**Films with (110) faces that contain iron compared by mean nearest-neighbour distance and maximum atomic spin moment**

The table lists the mean nearest-neighbour distance and maximum atomic spin moment of 8 films with (110) faces that contain iron, calculated with PBEsol in GPAW.

| crystal | crystal structure | film | mean nearest-neighbour distance (Å) | max. spin moment of an atom (μB) |
|---|---|---|---|---|
| Fe(110) | bcc | 11.9 Å | 2.42 | 2.44 |
| Ta2Fe(110) | – | 14 Å, Fe at the surface | 2.60 | 2.24 |
| FePt(110) | P4/mmm | 7.6 Å | 2.62 | 3.04 |
| Fe3Si(110) | Fm-3m | 7.9 Å | 2.39 | 2.56 |
| Fe3Sn(110) | Fm-3m | 8.4 Å | 2.49 | 2.56 |
| Fe2NiPt(110) | Pmmm | 8.5 Å | 2.48 | 2.85 |
| FeCo2Ge(110) | Heusler | 8.0 Å | 2.40 | 2.88 |
| Fe2CoRh(110) | P4/mmm | 6.1 Å | 2.44 | 2.99 |

FePt(110) has the largest maximum atomic spin moment (3.04 μB) and Ta2Fe(110) the smallest (2.24 μB). The values show no clear connection between mean nearest-neighbour distance and maximum atomic spin moment.